## Density, maximum atomic spin moment and mean nearest-neighbour distance of crystals that contain manganese

The table below lists the density, maximum atomic spin moment and mean nearest-neighbour distance of 11 crystals that contain manganese, which I calculated with r2SCAN in VASP. Unlike the calculated columns, the mean atomic mass needs nothing beyond the formula.

| crystal | density (g/cm³) | max. spin moment of an atom (μB) | mean nearest-neighbour distance (Å) | mean atomic mass (u) |
|---|---|---|---|---|
| CaMnO3 (P6_3/mmc) | 4.295 | 2.8 | 2.0258 | 28.60 |
| MnFeSb (P-62m) | 7.866 | 3.7 | 2.6254 | 77.51 |
| Mn2ZnO4 (I4_1/a) | 5.292 | 3.7 | 1.9384 | 34.18 |
| MnNiRhSi (F-43m) | 8.164 | 3.8 | 2.5281 | 61.16 |
| LaMnPO (P4/nmm) | 5.498 | 3.9 | 2.4067 | 60.21 |
| MnPd (CsCl type) | 8.918 | 4.2 | 2.6923 | 80.68 |
| MgMn4S6 (R-3) | 3.745 | 4.3 | 2.4491 | 39.67 |
| Sc4MnZnSe8 (F-43m) | 4.562 | 4.4 | 2.5572 | 66.57 |
| MnGaTe2I (P2/m) | 5.319 | 4.4 | 2.7903 | 101.35 |
| YNbMn2O6 (Cc) | 4.775 | 4.5 | 1.9897 | 38.77 |
| LiMnF3 (R-3) | 3.610 | 4.6 | 1.9927 | 23.77 |

- Sorting the table by density puts most crystals in a similar order by mean atomic mass, so a higher density usually means a higher mean atomic mass.
- An example against the trend: MnNiRhSi has a higher density than MnGaTe2I, 8.164 g/cm³ compared with 5.319 g/cm³, and still a lower mean atomic mass, 61.16 u compared with 101.35 u.
- The volume per atom of MnGaTe2I is 31.642 Å³, while that of MnNiRhSi is 12.439 Å³. This is why MnGaTe2I is less dense than MnNiRhSi despite its heavier atoms.
- With values of 5.292 g/cm³ and 5.319 g/cm³, Mn2ZnO4 and MnGaTe2I are almost equal in density, yet their mean atomic mass differs clearly: 34.18 u against 101.35 u.